**Volume per atom and band gap computed for crystals of space group P6_3mc**

Here are 11 crystals of space group P6_3mc with their volume per atom and band gap. The values were calculated with vdW-DF-cx, using SIESTA. The mean atomic mass is fixed by the formula, so it is not something the calculations produced.

```json
[
  {"crystal": "H4NF", "volume per atom (Å³)": 10.0, "mean atomic mass (u)": 6.2, "band gap (eV)": 6.37},
  {"crystal": "MgS", "volume per atom (Å³)": 23.4, "mean atomic mass (u)": 28.2, "band gap (eV)": 3.43},
  {"crystal": "BiSCl", "volume per atom (Å³)": 27.6, "mean atomic mass (u)": 92.2, "band gap (eV)": 1.53},
  {"crystal": "BiSeCl", "volume per atom (Å³)": 29.4, "mean atomic mass (u)": 107.8, "band gap (eV)": 1.24},
  {"crystal": "CdS", "volume per atom (Å³)": 24.8, "mean atomic mass (u)": 72.2, "band gap (eV)": 1.23},
  {"crystal": "TiSiC2", "volume per atom (Å³)": 11.8, "mean atomic mass (u)": 25.0, "band gap (eV)": 1.16},
  {"crystal": "SnSeS", "volume per atom (Å³)": 24.4, "mean atomic mass (u)": 76.6, "band gap (eV)": 0.37},
  {"crystal": "HgS", "volume per atom (Å³)": 25.3, "mean atomic mass (u)": 116.3, "band gap (eV)": 0.00},
  {"crystal": "GaInBiI", "volume per atom (Å³)": 36.8, "mean atomic mass (u)": 130.1, "band gap (eV)": 0.00},
  {"crystal": "TaAgS2", "volume per atom (Å³)": 17.7, "mean atomic mass (u)": 88.2, "band gap (eV)": 0.00},
  {"crystal": "TiSeS", "volume per atom (Å³)": 20.5, "mean atomic mass (u)": 53.0, "band gap (eV)": 0.00}
]
```

The volume per atom and the mean atomic mass mostly move together in this table, with a larger volume per atom usually meaning a higher mean atomic mass. The tendency does not hold for MgS and TaAgS2. Although MgS has a larger volume per atom (23.4 Å³ against 17.7 Å³), its mean atomic mass (28.2 u) is lower than that of TaAgS2 (88.2 u). If you separate out the 3 crystals that contain bismuth, their mean volume per atom is 31.3 Å³, compared with 19.7 Å³ for the rest.